Minimum direct gap, ionisation energy and electron affinity of films that contain zinc

Unnamed-code calculations at the r2SCAN level gave the minimum direct gap, ionisation energy and electron affinity of the 14 films that contain zinc listed here. Crystal structures come from a prior relaxation with PBEsol.

| crystal | crystal structure | film | minimum direct gap (eV) | ionisation energy (eV) | electron affinity (eV) |
|---|---|---|---|---|---|
| ZnGa2S4(101) | I-42m | 9.3 Å | 2.5 | 6.558 | 4.01 |
| ZnS(11-20) | R3m | 3.8 Å | 3.5 | 6.369 | 2.90 |
| MgZn2CdS4(11-20) | P3m1 | 5.9 Å | 3.0 | 6.335 | 3.29 |
| Zn2CdHgS4(11-20) | P3m1 | 5.9 Å | 2.4 | 6.216 | 3.81 |
| MgZn4O5(100) | I-4 | 10.8 Å | 1.6 | 6.178 | 4.58 |
| MgZn4Se4S(11-20) | R3m | 8.0 Å | 2.7 | 6.122 | 3.41 |
| MgZn3O4(010) | Cm | 8.1 Å | 2.2 | 6.047 | 3.86 |
| Zn3CdO4(11-20) | P3m1 | 4.9 Å | 1.7 | 6.041 | 4.37 |
| Zn4Se3S(11-20) | R3m | 5.9 Å | 2.6 | 5.985 | 3.54 |
| Zn5Te2S3(100) | C2 | 17.8 Å | 1.6 | 5.674 | 4.07 |
| ScZnInO4(11-20) | R3m | 5.1 Å | 2.2 | 5.590 | 3.38 |
| Zn2Cd2TeS3(11-20) | P3m1 | 10.1 Å | 1.6 | 5.352 | 3.72 |
| ScZn2Te3H(11-20) | P-6m2 | 9.7 Å | 0.8 | 4.990 | 4.25 |
| SrZn2Sb2(11-20) | P-3m1 | 4.5 Å | 1.8 | 4.390 | 2.91 |

Crystals with a larger electron affinity mostly have a smaller minimum direct gap. One exception: ZnGa2S4(101) has a larger electron affinity than SrZn2Sb2(11-20) (4.01 eV against 2.91 eV), while its minimum direct gap is larger (2.5 eV against 1.8 eV).

ZnS(11-20) has the largest minimum direct gap in the table (3.5 eV), and ScZn2Te3H(11-20) has the smallest (0.8 eV). Averaged over the 3 crystals that contain tellurium, the minimum direct gap is 1.3 eV. The remaining crystals average 2.4 eV.